## Crystals that contain holmium: formation energy and volume per atom

Calculations with PBE in VASP gave the formation energy and volume per atom shown here for 9 crystals that contain holmium. The mean atomic mass follows directly from the formula of each crystal and is not a result of the calculations.

```
crystal     structure  formation energy (eV/atom)  volume per atom (Å³)  mean atomic mass (u)
HoNiGe           Pnma                      -0.806                 17.55                 98.75
Ho2Fe15Pb2       R-3m                       0.131                 14.72                 83.26
Ho2Mn5C4         Fmmm                      -0.221                 11.13                 59.33
Ho2Mn15In2       R-3m                       0.124                 14.21                 72.82
Ba2HoVTe5      Cmc2_1                      -1.462                 36.06                125.39
Ho3Ni6Si2       Im-3m                      -0.674                 15.14                 82.10
HoGa4Ni          Cmcm                      -0.525                 17.14                 83.75
CaHoFe4Ge4     P4/mmm                      -0.382                 16.34                 71.89
HoNi4S7          Pmmn                      -0.859                 17.07                 52.01
```

The formation energy is highest for Ho2Fe15Pb2 (0.131 eV/atom) and lowest for Ba2HoVTe5 (-1.462 eV/atom). Crystals with a higher formation energy tend to have a smaller volume per atom. An exception is Ho2Fe15Pb2: its formation energy is higher than that of Ho2Mn5C4 (0.131 eV/atom against -0.221 eV/atom), but its volume per atom is larger (14.72 Å³ against 11.13 Å³).